## Calculated maximum atomic spin moment and maximum gap near the Fermi level for point defects in crystals that contain germanium

This report covers 12 point defects in crystals that contain germanium. Their maximum atomic spin moment and maximum gap near the Fermi level were obtained from r2SCAN calculations carried out with VASP. Before these calculations, the structures had already been relaxed with PBEsol.

```
crystal       crystal structure                                             defect  max. spin moment of an atom (μB)  max. gap near the Fermi level (eV)
Si3Ge3N8                    P-6         N vacancy (next to 3 Si), cell of 27 atoms                              0.11                               2.262
Si2GeN4                      Cc          N vacancy (site 1 of 4), cell of 27 atoms                              0.15                               1.097
MgGeN2                     R-3m            far pair of C dopants, cell of 28 atoms                              0.24                               2.336
SiGe5N8                      Pm         Ge vacancy (site 3 of 5), cell of 27 atoms                              0.80                               1.569
GeSn3O8                    Immm         Sn vacancy (site 1 of 2), cell of 23 atoms                              0.55                               1.133
MgGeO3                     C2/m                                           16.7% In                              0.51                               3.024
SiGeO4                   P2_1/c                       Si vacancy, cell of 35 atoms                              0.49                               3.373
GeAsSe                        –                                      25% Ga, sheet                              0.11                               1.998
Si2GeSnO8                  C2/m                       Si vacancy, cell of 35 atoms                              0.58                               2.829
Mg4Si2GeSnN8                 P1  Mg-on-Si antisite (site 2 of 2), cell of 32 atoms                              0.31                               2.996
HfGe5N8                     I-4         N vacancy (next to 3 Ge), cell of 27 atoms                              0.20                               0.592
Ti3GeO8                    C222                                            12.5% N                              0.54                               1.036
```

Averaged over the 5 crystals that contain oxygen, the maximum atomic spin moment is 0.53 μB. For the remaining crystals the average is 0.27 μB. In this table the maximum atomic spin moment and the maximum gap near the Fermi level show no clear relation to each other.